**Calculated change in volume per atom and distance to the site's neighbours for point defects in crystals that contain zinc**

For 18 point defects in crystals that contain zinc, the change in volume per atom and distance to the site's neighbours were calculated with PET-OMat-S using UPET 0.3.1, and the table gives the results.

| crystal | crystal structure | defect | change in volume (%) | mean distance to neighbours (Å) |
|---|---|---|---|---|
| ZnCdTe2 | P3m1 | Cu-doped, cell of 36 atoms | -0.78 | 2.64 |
| Zn2SeS | R3m | Ga-doped, cell of 28 atoms | 0.78 | 2.42 |
| ZnS | zinc blende | 12.5% Cu | -1.35 | 2.31 |
| ZnHgS2 | P6_3mc | Au-doped, cell of 32 atoms | -0.99 | 2.48 |
| MgZn2Cd3O6 | P3m1 | Ga-doped, cell of 36 atoms | -0.11 | 1.93 |
| Zn2PN3 | Cmc2_1 | 25% Hg | 6.67 | 2.33 |
| Zn5Se2S3 | Cm | 20% Ga | 4.22 | 2.44 |
| ZnO | Imm2 | 6.25% N, −4.5% biaxial strain in the (110) plane | 0.04 | 1.93 |
| ZnCdSeS | P3m1 | Ga-doped, cell of 36 atoms | 0.49 | 2.43 |
| MgZn2O3 | Imm2 | 25% Mn | 2.19 | 2.08 |
| Zn5HgSe3S3 | P3m1 | Sb-doped, cell of 36 atoms | 2.02 | 2.67 |
| MgZnSe2 | P4/mmm | Te-doped, cell of 32 atoms | 1.99 | 2.84 |
| ZnCd2SeS2 | Imm2 | Ga-doped, cell of 30 atoms | 0.56 | 2.41 |
| ZnNi2O4 | I4_1/a | Ga-doped, cell of 28 atoms | 0.56 | 1.89 |
| Zn5Cd3S8 | P3m1 | Al-doped, cell of 48 atoms | 0.32 | 2.32 |
| EuZn2Ge2 | P4/nmm | 12.5% Cu | -1.54 | 2.54 |
| Zn5SeS4 | R3m | In-doped, cell of 40 atoms | 1.19 | 2.56 |
| Zn2CdSeS2 | Cm | 12.5% P | 0.84 | 2.38 |

The largest distance to the site's neighbours in the table belongs to Te-doped MgZnSe2, at 2.84 Å, and the smallest to Ga-doped ZnNi2O4, at 1.89 Å. No clear link between the change in volume per atom and the distance to the site's neighbours appears in these data. For the rest of the table the mean distance to the site's neighbours is 2.48 Å, compared with 1.96 Å for the 4 crystals that contain oxygen.